## Table of maximum atomic spin moment and gap between filled and empty levels for point defects in crystals that contain oxygen

The 7 point defects in crystals that contain oxygen in the table below were calculated with PBE+D3 in VASP 6.6.1, and for each we give the maximum atomic spin moment and gap between filled and empty levels. The geometries used throughout were relaxed beforehand with PBE, a different method from the one used for the properties.

| crystal | crystal structure | defect | max. spin moment of an atom (μB) | gap between filled and empty levels (eV) |
|---|---|---|---|---|
| SiO2 | I-42d | middle pair of N dopants, cell of 24 atoms | 0.551 | 0.723 |
| AlGaO3 | R32 | 16.7% N | 0.516 | 0.370 |
| La2O3 | P-3m1 | N-doped, cell of 30 atoms | 0.530 | 0.360 |
| Si2GeO6 | C2 | Ag-doped, cell of 36 atoms | 0.180 | 0.155 |
| Al2O3 | Pbcn | Al vacancy, cell of 39 atoms | 0.389 | 0.030 |
| MgGeO3 | C2/m | Mg vacancy, cell of 29 atoms | 0.425 | 0.000 |
| NaNO3 | R32 | Si-doped, cell of 45 atoms | 0.193 | 0.000 |

On the whole, the gap between filled and empty levels rises with the maximum atomic spin moment. Compare the Mg vacancy in MgGeO3 and Ag-doped Si2GeO6. The Mg vacancy in MgGeO3 has the larger maximum atomic spin moment, 0.425 μB against 0.180 μB, yet the gap between filled and empty levels of the Mg vacancy in MgGeO3, at 0.000 eV, is smaller than the 0.155 eV of Ag-doped Si2GeO6.